Computed minimum direct gap and volume per atom of crystals of two elements

For 11 crystals of two elements, the minimum direct gap and volume per atom given here come from BEEF-vdW calculations run in VASP. The mean atomic mass needs no calculation of the crystal and is derived from the formula alone.

```
crystal     structure  mean atomic mass (u)  minimum direct gap (eV)  volume per atom (Å³)
ZnTe         wurtzite                    96                     1.01                 30.23
ZnTe           P6_422                    96                     0.22                 27.39
BeTe      zinc blende                    68                     3.69                 23.00
InO            I4/mmm                    65                     0.33                 19.25
SiSe2          C222_1                    62                     1.92                 29.68
SnO2           rutile                    50                     0.64                 12.71
Cu2O            Pn-3m                    48                     0.49                 13.76
GaO            I4/mmm                    43                     1.23                 14.38
GaN          wurtzite                    42                     1.72                 11.88
AlN          wurtzite                    20                     4.24                 10.65
Li2O     antifluorite                    10                     5.47                  8.26
```

In general, the mean atomic mass is higher where the volume per atom is larger. SiSe2 and BeTe go against this tendency: SiSe2 has the larger volume per atom (29.68 Å³ against 23.00 Å³), yet its mean atomic mass is lower (62 u against 68 u). The 3 crystals that contain tellurium have a mean volume per atom of 26.87 Å³, the others one of 15.07 Å³. ZnTe (wurtzite) has the largest volume per atom in the table (30.23 Å³), and Li2O has the smallest volume per atom (8.26 Å³).